**Crystals that contain selenium and their Poisson's ratio and elastic constant C13**

This table covers 14 crystals that contain selenium. For each, it gives the Poisson's ratio and elastic constant C13. We calculated them with LDA in CP2K.

```
crystal    structure  Poisson's ratio  C13 (GPa)
InCuSe2        I-42d           0.3407       58.8
Zn2TeSe        I-42d           0.3015       50.6
MgHgTeSe      P4/mmm           0.2995       39.7
GeSeS          P-3m1           0.2843       19.3
Zn2HgSeS2       P3m1           0.3431       50.2
GeSn2Se6       P-31m           0.2729       20.4
Sb2Te2Se         R3m           0.2454       32.5
Hg5Se2S3         R3m           0.3851       45.5
GaAgSe2        I-42d           0.3609       57.5
GaTlTeSe         R3m           0.2659       16.4
GeSnSe2       P4/mmm           0.2252        8.8
TiMoSeS3        P3m1           0.2969       17.0
SiSe2         P3_221           0.3348       11.6
ZnHgSe2       P6_3mc           0.3513       44.3
```

The elastic constant C13 is highest for InCuSe2, at 58.8 GPa. It is lowest for GeSnSe2, at 8.8 GPa. Crystals with a higher Poisson's ratio mostly have a higher elastic constant C13 as well. An exception is SiSe2. Its Poisson's ratio of 0.3348 is higher than the 0.2454 of Sb2Te2Se. Its elastic constant C13 of 11.6 GPa is lower than the 32.5 GPa of Sb2Te2Se. MgHgTeSe and TiMoSeS3 have nearly the same Poisson's ratio, 0.2995 and 0.2969. Their elastic constant C13 differs clearly: 39.7 GPa against 17.0 GPa.